Change in volume per atom, density of states near the Fermi level and distance to the site's neighbours computed for point defects in crystals that contain tellurium

The unnamed code was used to calculate change in volume per atom, density of states near the Fermi level and distance to the site's neighbours at the r2SCAN+rVV10 level for 12 point defects in crystals that contain tellurium, and the table reports the values obtained.

| crystal | crystal structure | defect | change in volume (%) | DOS within 0.4 eV of the Fermi level (states/eV per atom) | mean distance to neighbours (Å) |
|---|---|---|---|---|---|
| In2Te3 | R-3m | Sc-doped, cell of 35 atoms | 0.57 | 0.30 | 2.949 |
| VReMo2Te8 | Pmm2 | 6.25% Br | 0.27 | 0.32 | 2.624 |
| NbWTe2Se2 | P-6m2 | 12.5% Sb | -0.96 | 0.38 | 2.901 |
| SiTe2 | CdI2 type | Cu-doped, cell of 27 atoms | -1.28 | 0.39 | 2.695 |
| ScGeSbTe4 | R3m | Sn-doped, cell of 28 atoms | -0.17 | 0.11 | 3.125 |
| Zr3TiTe7Se | P3m1 | I-doped, cell of 36 atoms | 0.74 | 0.41 | 2.999 |
| Ti4Te3Se3S2 | P3m1 | 25% Sb | 4.12 | 0.50 | 2.730 |
| PtTe2 | CdI2 type | Sb-doped, cell of 27 atoms | 2.94 | 0.37 | 2.914 |
| Hf2Te3Se | P3m1 | Bi-doped, cell of 24 atoms | -0.41 | 0.36 | 3.164 |
| Hf3Te2 | I4/mmm | 16.7% Ti | -1.94 | 0.58 | 3.052 |
| Ge2Sb2Te5 | P-3m1 | Ti-doped, cell of 36 atoms | -0.42 | 0.32 | 2.817 |
| V2Mo2Te7Se | P3m1 | 25% Fe | -0.55 | 0.31 | 2.614 |

The values of density of states near the Fermi level and change in volume per atom in the table are not related in a clear way. Density of states near the Fermi level ranges from 0.11 states/eV per atom for Sn-doped ScGeSbTe4 to 0.58 states/eV per atom for Hf3Te2 with 16.7% Ti.